# Results for films that contain titanium: work function and density of states near the Fermi level

We consider 6 films that contain titanium. Their work function and density of states near the Fermi level were computed in SIESTA 5.4.2 at the optB88-vdW level and are listed below. The geometries were not relaxed with the same method. They had been relaxed with r2SCAN in advance.

```
crystal          crystal structure    film  work function (eV)  DOS within 0.2 eV of the Fermi level (states/eV per atom)
Ti5Ru4W(110)                P4/mmm   8.6 Å                 4.3                                                       0.95
TiGe2(001)                    Fddd   8.7 Å                 4.1                                                       0.92
TiTaC(11-20)                  P3m1   6.1 Å                 3.1                                                       0.81
HfTi2CN2(10-10)              P-3m1   5.4 Å                 3.8                                                       0.55
ZrTi4N5(001)                  Immm  15.2 Å                 2.9                                                       0.47
HfTiCrN3(010)                 Imm2   6.5 Å                 3.1                                                       0.38
```

At the top of the range lies Ti5Ru4W(110), with a density of states near the Fermi level of 0.95 states/eV per atom. At the bottom lies HfTiCrN3(010), with 0.38 states/eV per atom. The work function and the density of states near the Fermi level tend to rise together. Where the work function is larger, the density of states near the Fermi level is mostly higher too. Compare HfTi2CN2(10-10) and TiTaC(11-20). The work function of HfTi2CN2(10-10) is larger, at 3.8 eV against 3.1 eV. Yet its density of states near the Fermi level is lower: 0.55 states/eV per atom against 0.81 states/eV per atom. The 3 crystals that contain nitrogen have a mean density of states near the Fermi level of 0.47 states/eV per atom. For the others, the mean is 0.89 states/eV per atom.